This table gives calculated values of the formation energy and bulk modulus for 9 crystals of space group C2/m, obtained with MACE-MPA-0 in MACE 0.3.16.

| crystal | formation energy (eV/atom) | bulk modulus (GPa) |
|---|---|---|
| HfVSn2S8 | −0.7454 | 42.40 |
| VPt4Mo | −0.4501 | 268.15 |
| Ni12PdPt2 | 0.0416 | 210.57 |
| HfCu2Se3 | −0.7426 | 41.64 |
| Cd2Ni3Sn2 | −0.0683 | 82.24 |
| Zr5HfN6 | −1.7599 | 253.97 |
| ZrHfN2 | −1.7883 | 262.94 |
| V3Ni8Mo | −0.1915 | 222.54 |
| InNi2 | 0.0094 | 107.87 |

Ni12PdPt2 has the highest formation energy in the table (0.0416 eV/atom). The lowest formation energy is found for ZrHfN2 (−1.7883 eV/atom). Here the formation energy and the bulk modulus do not vary together in any recognizable way. Of the crystals in the table, 4 contain hafnium. Their mean formation energy is −1.2591 eV/atom, against −0.1318 eV/atom for the remaining crystals.